This table collects 11 crystals that contain arsenic. Their band gaps were calculated with VASP 6.6.1 at the LAK level. The structures used here were relaxed beforehand with PBEsol. Unlike the other columns, the mean atomic mass is worked out from the formula alone.

```
crystal	band gap (eV)	mean atomic mass (u)
Al3Sb2As (P3m1)	1.076	66.6
PbAs2O6 (P-31m)	2.977	50.3
Na2SnAsCO7 (P2_1/m)	0.000	30.3
AlIn3AsP3 (Aem2)	1.899	67.4
AlGa3As2P2 (Pm)	1.768	56.0
BaNi2GeAs (Cm)	0.000	80.5
CoNiAsP (Pmm2)	0.000	55.9
Li2TaAsO6 (R-3)	3.538	36.6
K4ZnAs2 (R-3m)	1.243	53.1
Al5Sb3As2 (I-4m2)	1.408	65.0
AlGaAsN (P3m1)	0.000	46.4
```

With a mean atomic mass of 56.0 u for AlGa3As2P2 and 55.9 u for CoNiAsP, the two are almost equal in mean atomic mass. Their band gap values, 1.768 eV and 0.000 eV, are not. For these crystals, mean atomic mass and band gap vary largely independently of each other. Of the crystals in the table, 3 contain oxygen. Their mean band gap is 2.172 eV, while the rest average 0.924 eV.